The table lists the mean nearest-neighbour distance and surface energy of 12 films with (110) faces that contain selenium, calculated with MACE-MPA-0 in MACE.

| crystal | crystal structure | film | mean nearest-neighbour distance (Å) | surface energy (J/m²) |
|---|---|---|---|---|
| NiCuSe2S2(110) | P2/m | 8.7 Å | 2.290 | 0.20 |
| FeAsSe(110) | P2_1/c | 11.8 Å | 2.299 | 1.27 |
| Ni3Se4(110) | C2/m | 6.9 Å | 2.324 | 0.46 |
| InCuSe2(110) | I-42d | 6.2 Å | 2.445 | 0.33 |
| Na2SeO(110) | P4/mmm | 8.2 Å | 2.478 | 0.34 |
| MgSe(110) | zinc blende | 8.4 Å | 2.535 | 0.45 |
| AgSe(110) | zinc blende | 14.8 Å | 2.573 | 0.17 |
| Pb6SeS5(110) | P2/m | 3.7 Å | 2.657 | 0.37 |
| CdSnSe2(110) | P4/mmm | 5.8 Å | 2.769 | 0.15 |
| TbSe(110) | rock salt | 4.1 Å | 2.786 | 0.71 |
| BaSe(110) | rock salt | 11.6 Å | 3.247 | 0.61 |
| Rb2Se(110) | antifluorite | 23.0 Å | 3.472 | 0.20 |

The highest surface energy in the table belongs to FeAsSe(110), at 1.27 J/m², and the lowest to CdSnSe2(110), at 0.15 J/m². In this table, the surface energy and the mean nearest-neighbour distance show no clear relation.